# Table of band gap, electron affinity and ionisation energy for films that contain phosphorus

This table holds band gap, electron affinity and ionisation energy for 8 films that contain phosphorus. The values come from PW91 calculations in GPAW. All calculations use structures relaxed earlier with PBEsol.

| crystal | crystal structure | film | band gap (eV) | electron affinity (eV) | ionisation energy (eV) |
|---|---|---|---|---|---|
| In2BiP(110) | – | 8 Å, Bi at the surface | 0.150 | 3.5 | 3.6 |
| In3As2P(010) | Imm2 | 6.4 Å | 0.547 | 4.4 | 5.0 |
| Al3GaSb3P(010) | Cm | 10.6 Å | 0.570 | 4.2 | 4.8 |
| Al2Ga2In2As3P3(100) | – | 8 Å, P at the surface | 1.089 | 4.2 | 5.3 |
| GaIn2As2P(11-20) | P3m1 | 8.3 Å | 1.106 | 4.0 | 5.1 |
| ZnP2(001) | P4_12_12 | 9.2 Å | 1.425 | 3.6 | 5.1 |
| GaInAsP(11-20) | P3m1 | 8.1 Å | 1.557 | 3.7 | 5.2 |
| GaPO4(100) | I-4 | 4.9 Å | 3.073 | 5.2 | 8.3 |

Where the ionisation energy is higher, the band gap is mostly larger as well. Compare Al2Ga2In2As3P3(100) and ZnP2(001): the ionisation energy is 5.3 eV against 5.1 eV, the band gap 1.089 eV against 1.425 eV, so Al2Ga2In2As3P3(100) combines a higher ionisation energy with a band gap that is smaller.